# Calculated volume per atom and lattice parameter c for crystals of space group R3c

For 11 crystals of space group R3c, the table reports the volume per atom and lattice parameter c. These are calculated values: the unnamed code was used with r2SCAN+D3(BJ)-ATM throughout.

```
crystal  volume per atom (Å³)   c (Å)
ZnSiO3                    8.3  12.324
ZnGeO3                    9.4  13.020
ScAlO3                    9.7  13.108
AlInO3                   10.1  13.286
LiTaO3                   10.4  13.773
ScGaO3                   10.5  13.706
ZnSnO3                   11.2  13.987
ScInO3                   12.2  14.423
LiTaS3                   18.8  16.734
LiNbS3                   19.1  16.941
LiTaSe3                  21.7  17.520
```

Of all crystals in the table, LiTaSe3 has the largest lattice parameter c (17.520 Å) and ZnSiO3 the smallest (12.324 Å). The lattice parameter c and the volume per atom tend to go together in this table: a larger lattice parameter c usually comes with a larger volume per atom. Compare LiTaO3 with ScGaO3. Although LiTaO3 has the larger lattice parameter c (13.773 Å, against 13.706 Å for ScGaO3), its volume per atom of 10.4 Å³ is smaller than the 10.5 Å³ of ScGaO3. Averaged over the 8 crystals that contain oxygen, the lattice parameter c is 13.453 Å. For the remaining crystals the mean is 17.065 Å.